Listed below are 12 crystals of three elements with their minimum direct gap and volume per atom, as calculated with AM05 in SIESTA 5.4.2.

```
crystal,structure,minimum direct gap (eV),volume per atom (Å³)
Al3GaSb4,Cm,0.813,29.6
Cd2TeS,P-4m2,0.637,29.2
GaIn3P4,P-43m,0.874,24.4
KIO3,P2_1/m,2.784,19.8
Ge2SnO6,C222,2.306,18.3
SrCu2S2,I4/mmm,1.038,17.4
LiGaSi,half-Heusler,1.326,16.9
Sr3HfF10,Pmmm,4.922,13.2
ZrTiO4,Pmma,2.208,12.8
MgZnO2,P-4m2,1.994,12.0
ZrTi3O8,P2,2.786,10.7
SiGeO4,Cmmm,2.543,8.8
```

The table showed a tendency for crystals of larger minimum direct gap to have a smaller volume per atom. Compared with MgZnO2, KIO3 had a larger minimum direct gap, 2.784 eV against 1.994 eV, but a larger volume per atom, 19.8 Å³ against 12.0 Å³, contrary to the tendency. For KIO3 the minimum direct gap came to 2.784 eV and for ZrTi3O8 to 2.786 eV, almost the same, yet the volume per atom was 19.8 Å³ for KIO3 and 10.7 Å³ for ZrTi3O8.